# Crystals that contain selenium: calculated density and volume per atom

We calculated the density and volume per atom of 10 crystals that contain selenium with MACE-MPA-0+D3(BJ), using MACE, and the results are collected in the table.

\begin{tabular}{lrr}
\hline
crystal & density (g/cm³) & volume per atom (Å³) \\
\hline
Zn4SeS3 (Cm) & 4.467 & 20.29 \\
MoSeS (P3m1) & 6.066 & 18.89 \\
SnSeS (P3m1) & 5.300 & 23.99 \\
WMo3Te2Se3S3 (Pm) & 7.098 & 20.66 \\
ZrTiSe4 (P4/nbm) & 5.660 & 22.25 \\
NaLiNb2Se6 (R3) & 5.040 & 22.72 \\
Sn3Se4S2 (P3m1) & 5.517 & 24.62 \\
GaIn2Se2S (Cm) & 4.917 & 27.54 \\
Rb2CdSeSO6 (R3m) & 4.344 & 17.04 \\
ZrHfSe4 (Pc) & 7.325 & 22.12 \\
\hline
\end{tabular}

The density spans from 4.344 g/cm³ for Rb2CdSeSO6 up to 7.325 g/cm³ for ZrHfSe4. If we set the volume per atom against the density, no clear pattern emerges for these crystals. Mean atomic mass divided by volume per atom gives the density. Expressed in u and Å³, this quotient must be multiplied by 1.6605 to give g/cm³. ZrTiSe4 and ZrHfSe4 have nearly the same volume per atom, 22.25 Å³ and 22.12 Å³, yet their densities differ clearly: 5.660 g/cm³ against 7.325 g/cm³.

It should be said that such calculations cannot tell us whether each of these crystals can actually be made. Some are known only on paper.